For 12 films with (110) faces, the table gives the band gap, ionisation energy and electron affinity as PBE+D3 calculations in Quantum ESPRESSO yield them. The crystal structures rest on a relaxation with PBE, carried out before the present calculations.

| crystal | crystal structure | film | band gap (eV) | ionisation energy (eV) | electron affinity (eV) |
|---|---|---|---|---|---|
| In2SbAs(110) | – | 9 Å, As at the surface | 0.6 | 4.73 | 4.2 |
| SiS2(110) | I-42d | 13.4 Å | 2.5 | 6.77 | 4.3 |
| BAs(110) | zinc blende | 15.3 Å | 0.3 | 5.08 | 4.8 |
| AlCuS2(110) | I-42d | 7.5 Å | 1.8 | 5.52 | 3.7 |
| SiC(110) | zinc blende | 15.5 Å, H-capped | 1.7 | 5.06 | 3.4 |
| Cd2As2O7(110) | C2/m | 16.7 Å | 1.8 | 7.24 | 5.5 |
| InP(110) | zinc blende | 12.6 Å | 1.0 | 5.19 | 4.2 |
| Sr3Ca6BiSb2P3(110) | – | 9 Å, Sb at the surface | 0.3 | 3.56 | 3.2 |
| In2SbP(110) | – | 9 Å, P at the surface | 0.5 | 4.87 | 4.4 |
| NaCl(110) | rock salt | 6.0 Å | 4.0 | 6.09 | 2.1 |
| InSb(110) | – | 9 Å, Sb at the surface | 0.7 | 4.58 | 3.9 |
| SrCa2BiP(110) | – | 9 Å, Bi at the surface | 0.2 | 3.57 | 3.4 |

The table shows a tendency for the band gap to increase along with the ionisation energy. Compare BAs(110) with InSb(110): the ionisation energy of BAs(110), 5.08 eV, exceeds that of InSb(110), 4.58 eV, yet the band gap of BAs(110), 0.3 eV, is smaller than the 0.7 eV of InSb(110). Averaged over the 4 crystals that contain phosphorus, the ionisation energy comes to 4.30 eV, compared with 5.63 eV for the rest.